# Computed effective electron mass, effective hole mass and band gap for a set of crystals that contain tungsten

The table lists the effective electron mass, effective hole mass and band gap of 9 crystals that contain tungsten, calculated with LDA in VASP 6.6.1. The crystal structures were relaxed beforehand with PBE+D3(BJ). Mean atomic mass is determined by the formula and was not calculated.

| crystal | structure | electron mass (mₑ) | hole mass (mₑ) | mean atomic mass (u) | band gap (eV) |
|---|---|---|---|---|---|
| W4Te3Se5 | P3m1 | 0.442 | 0.988 | 126 | 0.553 |
| WSeS | P6_3mc | 0.459 | 0.715 | 98 | 0.750 |
| WMoSe2S2 | P-6m2 | 0.479 | 0.763 | 84 | 0.751 |
| WMoSeS3 | P3m1 | 0.530 | 0.739 | 76 | 0.721 |
| WMoO4 | P-6m2 | 0.631 | 0.486 | 57 | 0.429 |
| W3MoO8 | Imm2 | 0.634 | 0.456 | 65 | 0.689 |
| W3MoS4O4 | Cm | 0.643 | 0.515 | 70 | 0.733 |
| W3MoS2O6 | Cm | 0.731 | 0.604 | 67 | 0.814 |
| W3MoS6O2 | Cm | 0.886 | 0.695 | 73 | 0.756 |

The effective electron mass ranges from 0.442 mₑ for W4Te3Se5 to 0.886 mₑ for W3MoS6O2. A higher mean atomic mass generally goes with a smaller effective electron mass. The trend does not hold for W3MoS6O2 against WMoO4. Although W3MoS6O2 has a higher mean atomic mass, 73 u compared with 57 u, its effective electron mass of 0.886 mₑ is larger than the 0.631 mₑ of WMoO4. Averaged over the 4 crystals that contain selenium, the effective electron mass is 0.478 mₑ. The remaining crystals average 0.705 mₑ.